Listed are 10 crystals of two elements with their volume per atom, density and formation energy, as calculated with r2SCAN in VASP 6.6.1.

```
crystal    structure  volume per atom (Å³)  density (g/cm³)  formation energy (eV/atom)
MgSc2       P6_3/mmc                  24.2            2.613                       0.022
Si3Sb4         Fd-3m                  26.3            5.162                       0.418
PbCl2           Pnma                  26.6            5.788                      -1.386
LaCu            Pnma                  24.6            6.831                      -0.174
NbMo2    cubic Laves                  17.1            9.202                       0.095
NbMo2          P-3m1                  16.3            9.652                      -0.091
W5Se8           C2/m                  19.8           10.002                      -0.310
V3Pt      Cu3Au type                  13.8           10.435                      -0.274
NiTc3     Cu3Au type                  13.2           11.082                      -0.005
OsB2            Pmmn                   9.2           12.749                      -0.224
```

A higher density generally goes with a smaller volume per atom in this set. Against this tendency, PbCl2 has a higher density than MgSc2 (5.788 g/cm³ against 2.613 g/cm³) and still a larger volume per atom (26.6 Å³ against 24.2 Å³). PbCl2 takes up more volume per atom than MgSc2, yet its mean atomic mass of 92.7 u, against 38.1 u, outweighs this and makes it the denser crystal. Of the crystals listed, PbCl2 has the largest volume per atom (26.6 Å³) and OsB2 the smallest volume per atom (9.2 Å³).